**Results for films with (10-11) faces: minimum direct gap and surface energy**

Using GPAW 26.7.0 and r2SCAN, we obtained the minimum direct gap and surface energy of 6 films with (10-11) faces, listed in the table that follows.

| crystal | crystal structure | film | minimum direct gap (eV) | surface energy (J/m²) |
|---|---|---|---|---|
| CaZn2Sb2(10-11) | P-3m1 | 13.6 Å | 0.76 | 0.347 |
| BaCd2P2(10-11) | P-3m1 | 6.9 Å | 1.44 | 0.413 |
| BaCd2As2(10-11) | P-3m1 | 13.9 Å | 0.71 | 0.722 |
| LuInO3(10-11) | R-3 | 9.2 Å | 2.32 | 1.949 |
| TiO2(10-11) | P6_222 | 7.8 Å | 3.99 | 0.304 |
| CaZn2P2(10-11) | P-3m1 | 12.3 Å | 1.34 | 1.053 |

The minimum direct gap is largest for TiO2(10-11) (3.99 eV) and smallest for BaCd2As2(10-11) (0.71 eV). In this table, the surface energy shows no clear dependence on the minimum direct gap.